**Crystals of space group I4/mmm, with calculated lattice parameter b, density and volume per atom**

For 7 crystals of space group I4/mmm, the lattice parameter b, density and volume per atom were calculated with PET-OMat-S in UPET and collected in the table below. The column of mean atomic masses was obtained from the formulas, not from the calculations.

```
crystal	b (Å)	mean atomic mass (u)	density (g/cm³)	volume per atom (Å³)
AlCu3Pt4	5.69	125	14.9	13.92
Sr2CrO4	5.49	42	5.1	13.45
Sr2RuO4	5.52	49	5.8	13.99
Lu2NiO4	5.32	68	9.6	11.66
Y2NiO4	5.38	43	5.8	12.23
VPd3	5.48	93	10.5	14.62
K2CuF4	5.86	31	3.2	15.92
```

- The lattice parameter b ranged from 5.32 Å for Lu2NiO4 to 5.86 Å for K2CuF4.
- The crystals with the larger volume per atom generally also had the larger lattice parameter b.
- An exception was VPd3: its volume per atom of 14.62 Å³ was larger than the 13.92 Å³ of AlCu3Pt4, yet its lattice parameter b, 5.48 Å, was smaller than that of AlCu3Pt4, 5.69 Å.
- Divided into the 4 crystals that contain oxygen and the remaining ones, the table gave mean values of lattice parameter b of 5.43 Å and 5.68 Å.